Calculated longitudinal speed of sound, density, bulk modulus and transverse speed of sound for crystals of space group P2/m

The following 11 crystals of space group P2/m were calculated with PBE in the unnamed code. The table gives their longitudinal speed of sound, density, bulk modulus and transverse speed of sound.

| crystal | longitudinal speed of sound (km/s) | density (g/cm³) | bulk modulus (GPa) | transverse speed of sound (km/s) |
|---|---|---|---|---|
| TaVW2 | 4.7 | 15.616 | 243.85 | 2.2 |
| NbVW2 | 5.0 | 13.357 | 236.82 | 2.4 |
| Mg3HgO4 | 5.8 | 6.281 | 134.77 | 3.0 |
| Ca4SnPbO8 | 5.9 | 5.263 | 109.78 | 3.3 |
| Hf3GeO8 | 6.4 | 8.426 | 205.49 | 3.5 |
| Ca3Mg3N4 | 7.1 | 2.560 | 75.52 | 4.0 |
| Zr3GeO8 | 7.8 | 5.352 | 196.13 | 4.2 |
| Mg3ZnO4 | 8.1 | 4.302 | 152.93 | 4.8 |
| SiGe3O8 | 8.5 | 5.560 | 217.84 | 5.0 |
| Sc5InN6 | 8.6 | 4.993 | 192.00 | 5.2 |
| Ti3GeO8 | 8.8 | 4.562 | 206.29 | 5.0 |

In general, a higher density goes with a lower longitudinal speed of sound in this table. SiGe3O8 is an exception to this: its density is higher than that of Ca3Mg3N4 (5.560 g/cm³ against 2.560 g/cm³), yet its longitudinal speed of sound is higher (8.5 km/s against 7.1 km/s). Sc5InN6 and Mg3ZnO4 also run against the tendency. The density of Sc5InN6 is higher, at 4.993 g/cm³ compared with 4.302 g/cm³, but its longitudinal speed of sound, 8.6 km/s, is higher than that of Mg3ZnO4 (8.1 km/s). TaVW2 shows the highest density in the table (15.616 g/cm³). The lowest density belongs to Ca3Mg3N4 (2.560 g/cm³). For Ti3GeO8 4.562 g/cm³, Zr3GeO8 5.352 g/cm³, Hf3GeO8 8.426 g/cm³, where only one element changes down a group, each step gives a larger value of density.